# Young's modulus and Poisson's ratio across crystals that contain tellurium

We calculate the Young's modulus and Poisson's ratio of 11 crystals that contain tellurium with PET-MAD-S 1.6, using UPET 0.3.1, and collect the results in the table below.

| crystal | structure | Young's modulus (GPa) | Poisson's ratio |
|---|---|---|---|
| K5AgTe3 | P-62m | 8 | 0.38 |
| Hg4Te3S | P-4m2 | 31 | 0.37 |
| Hg3Te2Se | Imm2 | 32 | 0.37 |
| Ta4AlTe4Se4 | F-43m | 46 | 0.36 |
| Pd4Bi4Te3Se | R3 | 74 | 0.33 |
| Pd4Sb4TeSe3 | R3 | 80 | 0.33 |
| MgTe | wurtzite | 36 | 0.33 |
| ZnCd3Te2Se2 | Fmm2 | 46 | 0.33 |
| Sn6Te2SeS3 | C2/m | 52 | 0.26 |
| MoTeO6 | P4/mmm | 316 | 0.25 |
| TeO3 | R-3c | 247 | 0.13 |

Of all crystals listed, MoTeO6 shows the highest Young's modulus, at 316 GPa, while K5AgTe3 shows the lowest, at 8 GPa. The data show a broad trend in which the Poisson's ratio is lower where the Young's modulus is higher. Pd4Sb4TeSe3 departs from this trend: its Young's modulus is higher than that of Sn6Te2SeS3 (80 GPa against 52 GPa), yet its Poisson's ratio is higher (0.33 against 0.26).